**A table of outward shift of the neighbours, maximum gap near the Fermi level, maximum shift of a host atom and defect formation energy for point defects in crystals that contain nitrogen**

We report the outward shift of the neighbours, maximum gap near the Fermi level, maximum shift of a host atom and defect formation energy of 8 point defects in crystals that contain nitrogen, calculated at the PBEsol level with Quantum ESPRESSO.

| crystal | crystal structure | defect | mean outward shift of neighbours (Å) | max. gap near the Fermi level (eV) | max. shift of a host atom (Å) | defect formation energy (eV) |
|---|---|---|---|---|---|---|
| ScInN2 | Pmm2 | N vacancy (site 2 of 6), cell of 23 atoms | 0.053 | 0.9 | 0.13 | 3.01 |
| Si3Ge3N8 | R-3m | Ge-on-Si antisite (6-fold site), cell of 28 atoms | 0.063 | 1.7 | 0.07 | 2.55 |
| Sc2AlGa2N5 | R-3m | Sc-on-Al antisite, cell of 40 atoms | 0.067 | 0.9 | 0.07 | -1.14 |
| Ga2B3N5 | Cm | N vacancy (site 2 of 5), cell of 29 atoms | 0.146 | 1.5 | 0.30 | 2.86 |
| ScN | zinc blende | Sc vacancy, cell of 31 atoms | 0.359 | 1.7 | 0.36 | 6.49 |
| Y2Sc2InN5 | Cm | In-on-Sc antisite (site 2 of 2), cell of 30 atoms | 0.078 | 1.2 | 0.13 | 4.36 |
| Sc3AlN4 | Pmmm | Al-on-Sc antisite (site 2 of 2), +0.75% biaxial strain in the (100) plane, cell of 32 atoms | -0.064 | 0.4 | 0.08 | 2.28 |
| GaInN2 | P3m1 | N vacancy (next to 3 Ga and 1 In), cell of 35 atoms | 0.024 | 1.1 | 0.36 | 2.65 |

A mean maximum gap near the Fermi level of 1.0 eV is found for the 5 crystals that contain scandium. The remaining crystals average 1.4 eV. The data show a tendency for maximum gap near the Fermi level to be larger where outward shift of the neighbours is larger. This does not hold for the In-on-Sc antisite in Y2Sc2InN5 and the Ge-on-Si antisite in Si3Ge3N8: the In-on-Sc antisite in Y2Sc2InN5 has the larger outward shift of the neighbours (0.078 Å against 0.063 Å), but its maximum gap near the Fermi level is smaller (1.2 eV against 1.7 eV).